Crystals of space group Cmmm that contain fluorine: band gap and density

Table entries give the band gap and density for 16 crystals of space group Cmmm that contain fluorine. These values come from PBE calculations carried out in VASP. The column of mean atomic masses is derived from the formula, not from the calculations.

```
crystal   band gap (eV)  mean atomic mass (u)  density (g/cm³)
Ta3O7F              2.3                    61              8.2
Sb3O7F              0.0                    45              6.0
Cd2SnF6             2.1                    51              5.7
NbSb2O7F            0.0                    42              5.7
Nb3O7F              1.6                    37              5.0
MgPdF4              0.0                    34              4.4
FeCoF4              0.0                    32              4.3
MgCdF4              4.1                    35              4.3
Cs3RbF4             5.2                    70              4.2
MnNiF4              0.6                    32              4.2
MgCuF4              0.0                    27              3.9
MgZnF4              4.8                    28              3.9
Cs4HBr2F            3.2                    89              3.9
MgNiF4              1.5                    26              3.9
MgCrF4              0.0                    25              3.5
Ca3MgF8             6.5                    25              3.1
```

The density ranges from 3.1 g/cm³ for Ca3MgF8 to 8.2 g/cm³ for Ta3O7F. Crystals with a higher mean atomic mass tend to have a higher density as well. The tendency does not hold for Cs4HBr2F and MgPdF4. Of the two, Cs4HBr2F has the higher mean atomic mass, at 89 u compared with 34 u. Its density, however, is lower: 3.9 g/cm³ compared with 4.4 g/cm³. Of the two, Cs4HBr2F is the less dense, although its atoms are heavier. The reason is that its atoms take up more room, with a volume per atom of 38.146 Å³ against 12.913 Å³ for MgPdF4. Density is the mean atomic mass divided by the volume per atom. The larger volume therefore outweighs the higher mass. The 4 crystals that contain oxygen have a mean density of 6.2 g/cm³. For the others, the mean is 4.1 g/cm³.

PBE usually overestimates volumes slightly. As a result, it gives densities that are slightly too low.